### Films that contain selenium and their electron affinity, ionisation energy and band gap

The electron affinity, ionisation energy and band gap of 10 films that contain selenium follow. They were calculated with GPAW, using PBE. The geometries come from an earlier relaxation with PBEsol.

```
crystal          crystal structure    film  electron affinity (eV)  ionisation energy (eV)  band gap (eV)
ZnHgSeS(11-20)                P3m1   6.0 Å                   4.075                   5.744            1.7
CdHgTeSe(11-20)               P3m1   6.7 Å                   4.068                   5.431            1.4
Hg3SeS2(100)                 I-4m2   4.2 Å                   3.997                   5.297            1.3
ZnCdSe2(11-20)                P3m1   8.3 Å                   3.996                   5.808            1.8
Te8Se(100)                      C2   3.7 Å                   3.927                   4.964            1.0
Hg2TeSe(11-20)                 R3m   4.5 Å                   3.884                   5.119            1.2
NaBiSe2(11-20)                 R3m   9.8 Å                   3.807                   5.184            1.4
GaAgSe2(110)                 I-42d   4.2 Å                   3.725                   5.977            2.3
Zn5SeS4(010)                    Cm   5.7 Å                   3.581                   5.924            2.3
PbSe(001)                rock salt  15.2 Å                   3.569                   4.232            0.7
```

- Of all entries, GaAgSe2(110) has the highest ionisation energy: 5.977 eV. At the other end is PbSe(001), with 4.232 eV.
- The ionisation energy and the band gap tend to rise together. A higher ionisation energy usually comes with a larger band gap.
- Not every pair fits. For Hg3SeS2(100) the ionisation energy is 5.297 eV and the band gap is 1.3 eV. For NaBiSe2(11-20) they are 5.184 eV and 1.4 eV. The band gap of Hg3SeS2(100) is smaller, although its ionisation energy is higher.
- The mean ionisation energy is 5.825 eV for the 3 crystals that contain zinc, and 5.172 eV for the rest.